**Crystals of space group I-4m2: volume per atom and band gap**

Here we look at 9 crystals of space group I-4m2. Their volume per atom and band gap were calculated in CP2K 2026.2 with PBE+D4, and the table below shows the results. The column with the mean atomic mass is derived from the formula and does not come from the calculations.

```
crystal     mean atomic mass (u)  volume per atom (Å³)  band gap (eV)
Al3Ga2P5                      38                20.181          1.593
Al3AsP2                       36                21.106          1.531
Ga3AsP2                       58                21.068          1.233
Al3Ga2As5                     60                22.794          1.163
Zn8Te4Se3S                    81                25.231          0.898
Zn2CdSe3                      80                24.660          0.894
Al3Ga2Sb5                     83                28.991          0.672
In3AsP2                       80                26.744          0.187
Ga3SbAs2                      80                24.831          0.000
```

- As for the volume per atom, the two ends of the range are marked by Al3Ga2Sb5 with 28.991 Å³ and by Al3Ga2P5 with 20.181 Å³.
- On the whole, the mean atomic mass rises along with the volume per atom: where the volume per atom is larger, the mean atomic mass is usually higher too.
- Contrary to this tendency, Al3AsP2 has a larger volume per atom than Al3Ga2P5 (21.106 Å³ against 20.181 Å³), while its mean atomic mass is lower (36 u against 38 u).
- Consider the series Al3AsP2 21.106 Å³, Ga3AsP2 21.068 Å³, In3AsP2 26.744 Å³, in which a single element is replaced by the next one down its group. The volume per atom goes up at some steps and down at others.
- Compare Al3AsP2 and Ga3AsP2: their volume per atom is almost the same (21.106 Å³ and 21.068 Å³), but their mean atomic mass clearly differs, 36 u against 58 u.